**A comparison of density of states near the Fermi level and Fermi velocity in crystals of space group Pmm2**

Using GPAW with PBEsol, the density of states near the Fermi level and Fermi velocity were calculated for 13 crystals of space group Pmm2, and the results are collected in the table below. Unlike the other columns, the mean atomic mass was not calculated in the runs but simply worked out from the formula.

| crystal | mean atomic mass (u) | DOS within 0.2 eV of the Fermi level (states/eV per atom) | mean Fermi velocity (×10⁵ m/s) |
|---|---|---|---|
| Co2NiCu | 60.0 | 1.04 | 2.6 |
| FeCoNiPt | 92.1 | 1.01 | 2.8 |
| Si2GeC | 35.2 | 0.16 | 5.2 |
| LuZrHf2 | 155.8 | 0.78 | 2.9 |
| TaSiSnC | 84.9 | 0.53 | 3.8 |
| MnFeCoNi | 57.1 | 1.20 | 2.3 |
| WMoSiN | 80.5 | 0.43 | 3.7 |
| NaVSeO | 42.2 | 0.37 | 2.7 |
| TiNbN2 | 42.2 | 0.61 | 2.9 |
| Ta3Zn | 152.1 | 0.91 | 3.0 |
| AgIrWMo | 145.0 | 0.69 | 3.9 |
| Au3Sb | 178.2 | 0.30 | 8.8 |
| Ag2AuRu | 128.4 | 0.72 | 3.5 |

The highest density of states near the Fermi level is found for MnFeCoNi and the lowest for Si2GeC, with values of 1.20 states/eV per atom and 0.16 states/eV per atom. Crystals with a higher density of states near the Fermi level mostly have a lower Fermi velocity, although this is a tendency and not a strict rule. Ag2AuRu and NaVSeO go against this tendency. Ag2AuRu has the higher density of states near the Fermi level of the two (0.72 states/eV per atom against 0.37 states/eV per atom), but its Fermi velocity (3.5 ×10⁵ m/s) is higher than that of NaVSeO (2.7 ×10⁵ m/s). If the table is split, the 3 crystals that contain cobalt give a mean density of states near the Fermi level of 1.08 states/eV per atom, and the remaining crystals give 0.55 states/eV per atom.